# Calculated density and volume per atom of crystals that contain nickel

The values of density and volume per atom in this table are calculated, not measured. They come from LDA runs in the unnamed code for 14 crystals that contain nickel. The mean atomic mass needs no calculation. The formula fixes it. With LDA, calculated volumes are usually a little below measured ones. This makes the densities a little too high.

```
crystal	structure	mean atomic mass (u)	density (g/cm³)	volume per atom (Å³)
NiO2	R-3m	30.23	4.85	10.35
NiSi2	fluorite	38.29	4.97	12.80
NiSi	Pnma	43.39	6.25	11.52
NiSi	Pmmn	43.39	6.56	10.98
NiSi	P2_13	43.39	6.63	10.87
Ni3Se4	C2/m	70.28	7.53	15.51
YNi4Si	Cmmm	58.63	7.65	12.73
AlNi3	Fm-3m	50.77	7.95	10.60
AlNi3	Cu3Au type	50.77	8.00	10.54
La2InNi2	P4/mbm	102.01	8.13	20.82
Ni2H	CdI2 type	39.46	8.92	7.35
ZnNi	CsCl type	62.04	9.32	11.05
ZnNi	P4/mmm	62.04	9.33	11.04
Ni3Ge	Cu3Au type	62.18	9.71	10.63
```

In this table, the mean atomic mass tends to be higher where the density is higher. Ni2H has a higher density than Ni3Se4, at 8.92 g/cm³ against 7.53 g/cm³. Yet its mean atomic mass is lower, at 39.46 u against 70.28 u.

More room per atom explains why Ni3Se4 is less dense than Ni2H. The volume per atom is 15.51 Å³ for Ni3Se4 and 7.35 Å³ for Ni2H. This difference outweighs the heavier atoms of Ni3Se4. Density depends on nothing but these two quantities. A similar density does not mean a similar mean atomic mass. AlNi3 (Cu3Au type) has 8.00 g/cm³ and 50.77 u, while La2InNi2 has 8.13 g/cm³ and 102.01 u.